Calculated values of lattice parameter a, elastic constant C44, density and density of states near the Fermi level are given for 6 crystals with the bcc structure. The calculations used PBEsol in SIESTA 5.4.2.

\begin{tabular}{lrrrr}
\hline
crystal & a (Å) & C44 (GPa) & density (g/cm³) & DOS within 0.2 eV of the Fermi level (states/eV per atom) \\
\hline
Mg & 3.5468 & 37 & 1.809 & 0.4 \\
Zr & 3.5263 & 33 & 6.909 & 1.7 \\
Sn & 3.7875 & 17 & 7.256 & 0.6 \\
Cr & 2.8167 & 122 & 7.727 & 0.7 \\
Mn & 2.7525 & 156 & 8.749 & 2.0 \\
Au & 3.2563 & 85 & 18.945 & 0.3 \\
\hline
\end{tabular}

Mn has the highest elastic constant C44 (156 GPa), while Sn has the lowest elastic constant C44 (17 GPa). Where the lattice parameter a is larger, the elastic constant C44 is mostly lower. Compare Mg with Zr: the lattice parameter a is 3.5468 Å against 3.5263 Å, so larger for Mg, while the elastic constant C44 of Mg is higher, 37 GPa against 33 GPa.